The following table reports calculated values of the band gaps for 9 crystals of space group R-3m that contain sulfur, obtained at the r2SCAN level in the unnamed code. Structural relaxation preceded the calculations and was performed with PBEsol. Mean atomic masses are included for reference and follow from the formulas rather than from any calculation.

| crystal | band gap (eV) | mean atomic mass (u) |
|---|---|---|
| NaTiS2 | 0.00 | 33.7 |
| Ag4S3 | 0.00 | 75.4 |
| In2Co3S2 | 0.00 | 67.2 |
| Zn2SeS | 0.00 | 60.4 |
| Cd2SeS | 0.15 | 84.0 |
| Cd4SeS3 | 0.25 | 78.1 |
| ZnPb6S7 | 0.35 | 109.5 |
| Pb2SeS | 0.53 | 131.4 |
| Pb4SeS3 | 0.54 | 125.5 |

The 3 crystals that contain lead have a mean band gap of 0.47 eV, compared with 0.07 eV for the remainder. On the whole, the band gap and the mean atomic mass rise together: where the band gap is larger, the mean atomic mass is usually higher too. One pair that goes against it is Cd4SeS3 and Cd2SeS. Although Cd4SeS3 has the larger band gap, 0.25 eV compared with 0.15 eV, its mean atomic mass of 78.1 u is lower than the 84.0 u of Cd2SeS.